### Results for crystals that contain germanium: transverse speed of sound, volume per atom and bulk modulus

The table below lists 8 crystals that contain germanium with their transverse speed of sound, volume per atom and bulk modulus. All values were calculated with PBEsol in VASP.

\begin{tabular}{lrrrr}
\hline
crystal & structure & transverse speed of sound (km/s) & volume per atom (Å³) & bulk modulus (GPa) \\
\hline
GeSn & P-3m1 & 1.9 & 28.64 & 49.1 \\
Ca3MgGe2 & Pn-3m & 2.6 & 28.15 & 39.3 \\
SiGe & P6\_3mc & 3.8 & 21.21 & 81.4 \\
CsKGeF6 & P3m1 & 1.5 & 17.34 & 14.7 \\
Hf5GeN8 & Pm & 2.3 & 15.01 & 132.5 \\
ZnGeSn2O6 & R3 & 2.8 & 12.02 & 164.3 \\
HfGeO4 & I4\_1/amd & 3.5 & 11.50 & 216.9 \\
GeO2 & Pa-3 & 4.8 & 8.72 & 256.8 \\
\hline
\end{tabular}

In most cases, the crystal with the larger volume per atom has the lower bulk modulus. GeSn and CsKGeF6 go against this tendency. With a volume per atom of 28.64 Å³, GeSn is above CsKGeF6 (17.34 Å³), while the bulk modulus of GeSn, 49.1 GPa, is higher than that of CsKGeF6, 14.7 GPa. If you take only the 3 crystals that contain oxygen, the mean volume per atom is 10.75 Å³, compared with 22.07 Å³ for the rest.